Below are 17 crystals that contain aluminium. Their minimum direct gaps come from calculations with LDA in SIESTA. The relaxation of the structures was done beforehand, with rev-vdW-DF2. We did not calculate the mean atomic mass. It comes directly from the formula of each crystal.

| crystal | mean atomic mass (u) | minimum direct gap (eV) |
|---|---|---|
| InAlN2 (Pmma) | 42 | 0.826 |
| AlB3As2N2 (Pmm2) | 30 | 0.997 |
| AlGaBN3 (P3m1) | 25 | 1.743 |
| AlBN2 (C2/m) | 16 | 3.139 |
| GaAlN2 (Pmma) | 31 | 1.983 |
| AlB5P2N4 (P3m1) | 17 | 0.906 |
| AlB2P3 (Cmcm) | 24 | 0.703 |
| AlBN2 (Pmmn) | 16 | 3.809 |
| AlB5N6 (Cm) | 14 | 2.752 |
| AlBN2 (Pmma) | 16 | 2.720 |
| AlB3N4 (Pmm2) | 14 | 2.756 |
| AlBN2 (P-6m2) | 16 | 1.741 |
| AlB2N3 (C2/m) | 15 | 3.123 |
| AlGa3B2N6 (Amm2) | 28 | 2.210 |
| AlB3PN3 (Imm2) | 17 | 2.044 |
| AlB5As6 (Pm) | 44 | 0.737 |
| AlGaB2N4 (Pmm2) | 22 | 2.671 |

Crystals with a higher mean atomic mass mostly have a smaller minimum direct gap. This is a trend, not a strict rule. AlGa3B2N6 and AlB5P2N4 go against this trend. The mean atomic mass of AlGa3B2N6 is higher (28 u against 17 u). But its minimum direct gap is larger (2.210 eV against 0.906 eV). The same happens with AlGaB2N4 and AlBN2 (P-6m2). AlGaB2N4 has a higher mean atomic mass than AlBN2 (P-6m2), 22 u compared with 16 u. Its minimum direct gap is larger, though: 2.671 eV compared with 1.741 eV.